We calculated the band gaps of 17 crystals that contain gallium with revPBE+D3(BJ). The calculations were run in GPAW. The results are in the table. The crystal structures were relaxed with PBEsol before these calculations. The mean atomic mass follows from the formula alone. It is not a result of the calculations.

```
crystal             band gap (eV)  mean atomic mass (u)
GaAu4Sn (R3)                 0.00                   163
Ga2In2Sb3As (Pmm2)           0.00                   101
GaSb (wurtzite)              0.18                    96
Ga2InSb2As (P3m1)            0.00                    95
Ga2In2AsP3 (Pmm2)            0.79                    67
Ga2InAsP2 (P3m1)             0.76                    65
GaAlAs2 (P3m1)               0.87                    62
Ga5InAs2P4 (Cm)              0.95                    61
AlGa5As2P4 (Cm)              1.51                    54
GaInCu2O4 (P-3m1)            0.49                    47
Al2Ga2AsPN2 (Pm)             0.00                    41
NaGaGe2O6 (C2/c)             3.01                    33
Al4GaP5 (Imm2)               1.65                    33
Al5Ga2InN8 (Cm)              2.78                    31
AlGaO3 (R-3)                 4.18                    29
GaAl3N4 (Pm)                 3.62                    26
NaGaSi2O6 (C2/c)             4.57                    24
```

Taking only the 4 crystals that contain oxygen, the mean band gap is 3.06 eV. Taking all the others, it is 1.01 eV. There is a trend in the table. Crystals with a higher mean atomic mass tend to have a smaller band gap. Ga2In2AsP3 does not fit the trend when compared with Al2Ga2AsPN2. It has the higher mean atomic mass of the two (67 u and 41 u). However, its band gap is larger (0.79 eV and 0.00 eV).

The band gaps here come from revPBE+D3(BJ). These are usually smaller than measured band gaps.